A comparison of crystals of two elements by c-axis Drude plasma energy, minimum optical phonon frequency and basal-plane product of resistivity and mean free path

For this report I calculated the c-axis Drude plasma energy, minimum optical phonon frequency and basal-plane product of resistivity and mean free path of 14 crystals of two elements with PBEsol, using VASP, and the results are collected in the table.

\begin{tabular}{lrrr}
\hline
crystal & c-axis Drude plasma energy (eV) & min. optical phonon at Γ (cm⁻¹) & basal-plane product of resistivity and mean free path (×10⁻¹⁶ Ω m²) \\
\hline
CaGa2 (R-3m) & 4.0 & 130.0 & 10.5 \\
NiMo (P4/mmm) & 5.9 & 184.3 & 4.7 \\
Ta2B (CdI2 type) & 4.2 & 128.2 & 7.8 \\
AlAu5 (P-62m) & 8.5 & 57.3 & 11.7 \\
VAu (P4/nmm) & 3.3 & 99.7 & 7.8 \\
Ti2Cu (I4/mmm) & 3.7 & 172.3 & 14.9 \\
In2Rh (I4/mcm) & 5.1 & 72.7 & 8.0 \\
Nb3W (P4/mmm) & 8.3 & 110.6 & 5.0 \\
Cu2Ru (CdI2 type) & 5.6 & 107.8 & 5.3 \\
FeNi (P4/mmm) & 6.2 & 212.1 & 6.5 \\
W2Mo (CdI2 type) & 7.9 & 159.6 & 7.4 \\
SrZn5 (P6/mmm) & 6.6 & 94.5 & 13.0 \\
Nb2Ge (CdI2 type) & 5.5 & 151.9 & 11.0 \\
V2Pd (P4/nmm) & 3.0 & 89.2 & 7.1 \\
\hline
\end{tabular}

At the top of the range for c-axis Drude plasma energy is AlAu5 with 8.5 eV, and at the bottom is V2Pd with 3.0 eV. I also checked whether the basal-plane product of resistivity and mean free path depends on the c-axis Drude plasma energy, but the values in the table show no clear link. I found that Cu2Ru and Nb2Ge are very close in c-axis Drude plasma energy, with 5.6 eV and 5.5 eV, while the basal-plane product of resistivity and mean free path is 5.3 ×10⁻¹⁶ Ω m² for the first and 11.0 ×10⁻¹⁶ Ω m² for the second.